Computed outward shift of the neighbours and maximum shift of a host atom for a set of point defects in crystals that contain germanium

The outward shift of the neighbours and maximum shift of a host atom in this table belong to 8 point defects in crystals that contain germanium and result from calculations with PBE in GPAW.

\begin{tabular}{lrrrr}
\hline
crystal & crystal structure & defect & mean outward shift of neighbours (Å) & max. shift of a host atom (Å) \\
\hline
Si5GeC4 & Cm & C vacancy (site 3 of 4), cell of 29 atoms & -0.144 & 0.581 \\
SiGe4 & R-3m & Si-on-Ge antisite (site 4 of 4), cell of 30 atoms & -0.044 & 0.047 \\
Co4Si3Ge & R3 & Si-on-Co antisite (next to 6 Co, 1 Ge and 6 Si), cell of 32 atoms & 0.018 & 0.193 \\
Nb3Ge & Pm-3n & Nb-on-Ge antisite, cell of 32 atoms & 0.029 & 0.035 \\
GeSiC2 & P-4m2 & Ge-on-Si antisite, cell of 32 atoms & 0.076 & 0.076 \\
Ge2SnTe3 & Cm & Ge vacancy (site 2 of 2), cell of 23 atoms & 0.076 & 0.287 \\
Si4GeSnN8 & Pm & Si vacancy (site 1 of 4), cell of 27 atoms & 0.107 & 0.325 \\
BeGeAsP & Pm & P vacancy (next to 3 Be and 1 Ge), cell of 31 atoms & 0.259 & 0.514 \\
\hline
\end{tabular}

- This set of crystals shows no clear link between outward shift of the neighbours and maximum shift of a host atom.
- Split the table into the 5 crystals that contain silicon and the rest. The mean outward shift of the neighbours is 0.003 Å in the first group and 0.121 Å in the second.
- The outward shift of the neighbours ranges from −0.144 Å for the C vacancy in Si5GeC4 up to 0.259 Å for the P vacancy in BeGeAsP.